## Calculated shear modulus, volume per atom and transverse speed of sound of crystals of space group Cm

Listed below are 9 crystals of space group Cm together with their shear modulus, volume per atom and transverse speed of sound. These values were obtained from SevenNet-0 calculations in SevenNet.

```
crystal     shear modulus (GPa)  volume per atom (Å³)  transverse speed of sound (km/s)
CuAgSi4As6                 14.7                 22.01                             1.787
MgCd4HgS6                  15.1                 25.88                             1.803
Ge11C                      17.2                 21.15                             1.802
Ga4P3F3                    17.5                 17.87                             2.096
Ti4SN4O                    19.4                 17.21                             2.608
AlGa3S6                    25.4                 19.59                             2.647
Al2NiCu                    31.3                 12.81                             2.342
Y3Sc2InN6                  83.1                 13.44                             3.813
NbSi7C8                    99.3                 10.92                             5.207
```

As a rule, though not without exceptions, the crystals with the higher shear modulus are also those with the higher transverse speed of sound. The tendency is not followed by Ge11C and MgCd4HgS6. Here Ge11C has the higher shear modulus, 17.2 GPa compared with 15.1 GPa, while its transverse speed of sound of 1.802 km/s is lower than the value of 1.803 km/s for MgCd4HgS6.